Numerical results for crystals that contain tungsten: formation energy and mean nearest-neighbour distance

Calculations with PBE in VASP 6.6.1 gave the formation energy and mean nearest-neighbour distance of 10 crystals that contain tungsten, which the table reports. The mean atomic mass is taken from the formula, not calculated.

```
crystal     structure  formation energy (eV/atom)  mean atomic mass (u)  mean nearest-neighbour distance (Å)
HfW2      cubic Laves                       -0.17                 182.1                                2.848
Nb2W3Mo          P3m1                       -0.07                 138.9                                2.779
CrAl5CuW       P4/mmm                       -0.13                  54.3                                2.649
Nb4WSi         P4/mcc                       -0.06                  97.3                                2.641
WSnS5            I4mm                       -0.07                  66.1                                2.333
Nb2WCN2          Ima2                       -0.76                  68.3                                2.210
WMo2N3           C2/m                       -0.35                  69.6                                2.176
W5N6         P6_3/mcm                       -0.24                  91.2                                2.124
Ta2NbWO8         C2/m                       -2.38                  63.9                                2.019
W2TeO9           Cmmm                       -1.68                  53.3                                1.917
```

Crystals with a larger mean nearest-neighbour distance tend to have a higher formation energy. The tendency does not hold for HfW2 compared with Nb4WSi. Although the mean nearest-neighbour distance of HfW2 is larger, at 2.848 Å against 2.641 Å, its formation energy of -0.17 eV/atom is lower than the -0.06 eV/atom of Nb4WSi. Some of these crystals exist only on paper. Calculations like these do not show which of them can be made.